Outward shift of the neighbours, maximum shift of a host atom, defect formation energy and gap between filled and empty levels of oxygen vacancies

We calculated the outward shift of the neighbours, maximum shift of a host atom, defect formation energy and gap between filled and empty levels of 11 oxygen vacancies with PBEsol, running the calculations in the unnamed plane-wave code. The table gathers the results.

| crystal | crystal structure | defect | mean outward shift of neighbours (Å) | max. shift of a host atom (Å) | defect formation energy (eV) | gap between filled and empty levels (eV) |
|---|---|---|---|---|---|---|
| AlGaO3 | R32 | O vacancy (site 2 of 2), cell of 39 atoms | -0.025 | 0.115 | 6.24 | 2.45 |
| MgZnO2 | P4/mmm | O vacancy (next to 4 Mg and 2 Zn), cell of 31 atoms | -0.025 | 0.206 | 5.59 | 1.50 |
| Ti3VO8 | Cm | O vacancy (site 7 of 8), cell of 35 atoms | 0.111 | 0.223 | 4.90 | 0.08 |
| Ba3Sr2Ta2Nb2O15 | P3m1 | O vacancy (site 1 of 5), cell of 23 atoms | 0.227 | 0.268 | 5.84 | 0.00 |
| LiGaMo2O8 | P-1 | O vacancy (site 6 of 8), cell of 23 atoms | -0.145 | 0.291 | 4.73 | 1.37 |
| Sc3Zn2InO8 | Cm | O vacancy (site 5 of 8), cell of 27 atoms | -0.072 | 0.302 | 4.22 | 1.50 |
| Ca3SiO5 | R3m | O vacancy (site 2 of 9), cell of 26 atoms | -0.135 | 0.305 | 5.81 | 2.36 |
| Ba2In2O5 | Ima2 | O vacancy (site 1 of 3), cell of 35 atoms | -0.336 | 0.379 | 3.35 | 1.43 |
| SiO2 | Ima2 | O vacancy (site 3 of 3), cell of 47 atoms | -0.354 | 0.390 | 5.28 | 5.25 |
| ScGaSiGeO7 | P1 | O vacancy (site 5 of 7), cell of 32 atoms | -0.369 | 0.632 | 3.73 | 3.37 |
| MgV2O6 | Amm2 | O vacancy (1-fold site), cell of 35 atoms | 0.695 | 0.695 | 3.70 | 0.00 |

A crystal with a larger maximum shift of a host atom will, more often than not, have a lower defect formation energy. Not every pair follows this rule. The O vacancy in Ca3SiO5 has a larger maximum shift of a host atom than the O vacancy in Ti3VO8 (0.305 Å against 0.223 Å), yet its defect formation energy is higher: 5.81 eV against 4.90 eV.

The defect energies are for neutral defects, with atoms exchanged with the pure elements.